### Crystals that contain boron and their formation energies

So far, 9 crystals that contain boron have been calculated with PBEsol in Quantum ESPRESSO, and their formation energies are listed in the table. As for the mean atomic mass, it is given by the formula rather than computed.

```
crystal     structure  mean atomic mass (u)  formation energy (eV/atom)
ScBSb2           Amm2                    75                       0.091
Al2BSb2As       I-4m2                    64                       0.066
GaB6Sb2As5        R3m                    54                       0.157
Al2B2SbAs3         Cm                    53                       0.056
Zr2HfMoB8        Pmmm                    45                      -0.901
GaBP2           P-4m2                    36                      -0.206
FeNiB2         P2_1/m                    34                      -0.402
CrFeB8           P2/m                    19                      -0.292
AlB2N3             Cm                    15                      -1.085
```

Crystals with a higher mean atomic mass mostly have a higher formation energy as well, though not in every case. The trend does not hold for Zr2HfMoB8 and CrFeB8. Although Zr2HfMoB8 has the higher mean atomic mass (45 u against 19 u), its formation energy is lower: -0.901 eV/atom against -0.292 eV/atom. At 0.157 eV/atom, the formation energy of GaB6Sb2As5 is the highest in the set, while AlB2N3 comes lowest with -1.085 eV/atom. The 4 crystals that contain antimony have a mean formation energy of 0.092 eV/atom, and the others one of -0.577 eV/atom.